## Crystals that contain lead: elastic constant C44 and maximum zone-centre phonon frequency without LO shift

This entry collects the elastic constant C44 and maximum zone-centre phonon frequency without LO shift of 13 crystals that contain lead. All values come from PET-MAD-S 1.6 calculations run in UPET.

```
crystal              C44 (GPa)  max. phonon at Γ, no LO shift (cm⁻¹)
SnPb2TeSe2 (I4/mmm)          2                                   109
Pb4P (I4/mmm)                5                                   125
BaPtPb (P-6m2)              22                                   129
Cs2CdPbI6 (Fm-3m)            6                                   131
Cu2HgPbTe4 (I-42m)          14                                   169
MgPb2TeSe2 (I4/mmm)          5                                   170
Ge2PbSe3 (P-3m1)            48                                   184
Mg4PbS5 (I4/mmm)            40                                   355
Si6GePb3 (R3m)              28                                   452
SnPbC2 (P3m1)               61                                   622
V2Pb2O7 (Fd-3m)             52                                   650
Nb2PbO6 (P-31m)             36                                   726
Si2Ge2PbC (P3m1)            39                                   768
```

On the whole, the maximum zone-centre phonon frequency without LO shift follows the elastic constant C44. Where the elastic constant C44 is higher, the maximum zone-centre phonon frequency without LO shift is usually higher too. Among the crystals that break the pattern are BaPtPb and MgPb2TeSe2, where a higher elastic constant C44 for BaPtPb (22 GPa against 5 GPa) goes with a lower maximum zone-centre phonon frequency without LO shift (129 cm⁻¹ against 170 cm⁻¹). The highest maximum zone-centre phonon frequency without LO shift in the set belongs to Si2Ge2PbC (768 cm⁻¹), and the lowest belongs to SnPb2TeSe2 (109 cm⁻¹). Averaged over the 3 crystals that contain tellurium, the maximum zone-centre phonon frequency without LO shift is 149 cm⁻¹, against 414 cm⁻¹ for the rest.